## Worked example: outward shift of the neighbours, maximum shift of a host atom and defect formation energy of point defects in crystals that contain mercury

In the table that follows, each of 8 point defects in crystals that contain mercury is listed with its outward shift of the neighbours, maximum shift of a host atom and defect formation energy, as calculated in MACE with MACE-MPA-0.

```
crystal     crystal structure                                                               defect  mean outward shift of neighbours (Å)  max. shift of a host atom (Å)  defect formation energy (eV)
Be3CdHgSe5               Imm2                           Se vacancy (site 5 of 5), cell of 49 atoms                                   0.6                          0.786                           1.5
Cs2HgPdI6              I4/mmm                                         Hg vacancy, cell of 39 atoms                                   0.5                          0.513                           0.9
Tl2HgSiTe4              I-42m                                         Hg vacancy, cell of 31 atoms                                   0.1                          0.448                           1.0
Zn2HgSn3P6              P-4m2                                   P-on-Zn antisite, cell of 24 atoms                                  -0.1                          0.442                           1.8
Cs2HgO2                I4/mmm  Cs vacancy, −2% biaxial strain in the (001) plane, cell of 24 atoms                                   0.2                          0.260                           2.1
ZnHgSeS                  P3m1                    Zn-on-Hg antisite (site 4 of 4), cell of 48 atoms                                  -0.2                          0.225                          -1.3
Cd3Hg2S5                  R3m                     S-on-Hg antisite (site 2 of 2), cell of 30 atoms                                   0.0                          0.194                           2.0
ZnFe2HgSb4              P-3m1                    Zn-on-Sb antisite (site 3 of 4), cell of 48 atoms                                  -0.1                          0.184                           0.5
```

Broadly speaking, the crystals with a larger maximum shift of a host atom are also those with a larger outward shift of the neighbours, though the link is a tendency rather than a rule. One exception is the P-on-Zn antisite in Zn2HgSn3P6 compared with the S-on-Hg antisite in Cd3Hg2S5. Its maximum shift of a host atom of 0.442 Å exceeds the 0.194 Å of the S-on-Hg antisite in Cd3Hg2S5, while its outward shift of the neighbours of -0.1 Å is smaller than the 0.0 Å of the S-on-Hg antisite in Cd3Hg2S5. Of all the crystals in the table, the Se vacancy in Be3CdHgSe5 has the largest maximum shift of a host atom, 0.786 Å, and the Zn-on-Sb antisite in ZnFe2HgSb4 the smallest, 0.184 Å. Each defect is neutral, and its energy is calculated for atoms exchanged with the pure elements.